## Calculated distance to the site's neighbours and change in volume per atom of point defects in crystals that contain titanium

HSEsol calculations in the unnamed code give the distance to the site's neighbours and change in volume per atom shown below for 8 point defects in crystals that contain titanium.

\begin{tabular}{lrrrr}
\hline
crystal & crystal structure & defect & mean distance to neighbours (Å) & change in volume (\%) \\
\hline
Ti2AlC & P6\_3/mmc & 25\% Sn & 2.98 & 1.667 \\
Ti2Rh & I4/mmm & V-doped, cell of 27 atoms & 2.83 & -0.801 \\
Ti & hcp & 5.56\% Ga & 2.83 & -1.144 \\
Ti5Sn3 & P6\_3/mcm & Al-doped, cell of 32 atoms & 2.81 & -0.813 \\
TiAl3 & Cu3Au type & Ge-doped, cell of 32 atoms & 2.78 & -0.095 \\
TiPt3 & P6\_3/mmc & Pd-doped, cell of 32 atoms & 2.74 & -0.119 \\
TiS & NiAs type & Zr-doped, cell of 36 atoms & 2.51 & 1.345 \\
Ti2N & I4\_1/amd & 5\% V & 1.99 & -0.840 \\
\hline
\end{tabular}

No clear link between the change in volume per atom and the distance to the site's neighbours appears here.